The table lists work function, surface energy, density of states near the Fermi level and mean nearest-neighbour distance for 11 films with (110) faces, calculated with PBEsol in GPAW.

\begin{tabular}{lrrrrrr}
\hline
crystal & crystal structure & film & work function (eV) & surface energy (J/m²) & DOS within 0.2 eV of the Fermi level (states/eV per atom) & mean nearest-neighbour distance (Å) \\
\hline
Ca(110) & fcc & 13.5 Å & 2.8 & 0.60 & 1.39 & 3.7929 \\
Li3Au(110) & Fm-3m & 8.8 Å & 3.2 & 0.69 & 0.39 & 2.6779 \\
InAgAu(110) & half-Heusler & 4.5 Å & 4.5 & 0.79 & 0.39 & 2.7591 \\
Li2GaPd(110) & F-43m & 8.5 Å & 3.9 & 1.04 & 0.41 & 2.5387 \\
ZrVC2(110) & P4/mmm & 8.9 Å & 3.6 & 1.21 & 0.36 & 2.1104 \\
TiCu2Au(110) & P4/mmm & 8.9 Å & 4.5 & 1.49 & 0.88 & 2.5821 \\
Ti2CuRu(110) & P4/mmm & 8.6 Å & 4.4 & 2.14 & 0.95 & 2.5588 \\
AlIr(110) & CsCl type & 8.5 Å & 5.2 & 2.15 & 0.41 & 2.5439 \\
WMoSi4(110) & P4/mmm & 4.5 Å & 4.5 & 2.42 & 0.71 & 2.5197 \\
Fe(110) & bcc & 13.8 Å & 5.0 & 2.91 & 1.05 & 2.4203 \\
TaC(110) & rock salt & 4.7 Å & 4.3 & 3.78 & 0.68 & 2.1697 \\
\hline
\end{tabular}

Mean nearest-neighbour distance ranges from 2.1104 Å for ZrVC2(110) to 3.7929 Å for Ca(110). In most pairs of crystals, the one with the higher surface energy has the smaller mean nearest-neighbour distance. Compare AlIr(110) and ZrVC2(110): surface energy is 2.15 J/m² and 1.21 J/m², mean nearest-neighbour distance is 2.5439 Å and 2.1104 Å. So AlIr(110) has the higher surface energy but the larger mean nearest-neighbour distance. Likewise, TiCu2Au(110) does not follow the tendency when set against Li2GaPd(110). Its surface energy is higher (1.49 J/m² compared with 1.04 J/m²), and still its mean nearest-neighbour distance is larger (2.5821 Å compared with 2.5387 Å).